### Films that contain aluminium: computed surface energy and mean nearest-neighbour distance

The table below lists surface energy and mean nearest-neighbour distance for 13 films that contain aluminium, all calculated with MACE-MPA-0 in MACE.

\begin{tabular}{lrrrr}
\hline
crystal & crystal structure & film & surface energy (J/m²) & mean nearest-neighbour distance (Å) \\
\hline
TiAl2Co2(110) & I4mm & 6.0 Å & 1.8 & 2.44 \\
Al4Cu3(100) & C2/m & 8.7 Å & 1.0 & 2.60 \\
AlAu2(001) & I4/mmm & 4.4 Å & 1.0 & 2.79 \\
Al2BiAs(11-20) & P3m1 & 8.5 Å & 0.3 & 2.54 \\
AlCoPt(100) & I4mm & 6.9 Å & 1.7 & 2.44 \\
Al2Cu(110) & Immm & 11.3 Å & 0.6 & 2.64 \\
AlInAg2Se4(100) & I-4 & 15.0 Å & 0.5 & 2.48 \\
AlCu2Ag2(11-20) & R3m & 7.0 Å & 0.9 & 2.56 \\
Ti2AlMo(110) & Heusler & 6.7 Å & 1.9 & 2.67 \\
TiAl3(100) & I4/mmm & 7.7 Å & 1.7 & 2.69 \\
AlCuO2(100) & Pna2\_1 & 7.8 Å & 0.8 & 1.78 \\
AlBSb2(11-20) & R3m & 4.0 Å & 0.4 & 2.31 \\
CaLaAlO4(100) & I4mm & 5.6 Å & 1.4 & 2.01 \\
\hline
\end{tabular}

- Of all the crystals listed, AlAu2(001) has the largest mean nearest-neighbour distance (2.79 Å) and AlCuO2(100) the smallest (1.78 Å).
- We could not find any clear link between mean nearest-neighbour distance and surface energy in these results.
- The mean nearest-neighbour distance hardly differs between AlCoPt(100) (2.44 Å) and AlInAg2Se4(100) (2.48 Å), while the surface energy clearly does (1.7 J/m² and 0.5 J/m²).